For 9 crystals that contain germanium, we calculated the density and effective electron mass with rVV10 as implemented in VASP.

| crystal | structure | density (g/cm³) | electron mass (mₑ) |
|---|---|---|---|
| Ge3SnI8 | R-3m | 4.893 | 0.29 |
| SiGe4SnN8 | R3m | 5.995 | 0.18 |
| Ge7SnTe8 | Cm | 5.694 | 0.26 |
| GeSe | Pnma | 5.038 | 0.27 |
| GeBi3SbS7 | P3m1 | 5.673 | 0.23 |
| GeSb2Te2S2 | R3m | 5.311 | 0.17 |
| MgGe3O4 | Amm2 | 4.187 | 0.44 |
| Cr2SiGeSe6 | R3 | 4.904 | 1.26 |
| Ge2SnN4 | R3m | 6.412 | 0.09 |

The effective electron mass is largest for Cr2SiGeSe6 and smallest for Ge2SnN4. A higher density generally goes with a smaller effective electron mass, although not in every case. Ge7SnTe8 and GeSb2Te2S2 run against this tendency. Ge7SnTe8 has the higher density of the two (5.694 g/cm³ against 5.311 g/cm³), yet its effective electron mass is larger (0.26 mₑ against 0.17 mₑ). Ge3SnI8 and Cr2SiGeSe6 match closely in density (4.893 g/cm³, 4.904 g/cm³) but not in effective electron mass (0.29 mₑ, 1.26 mₑ).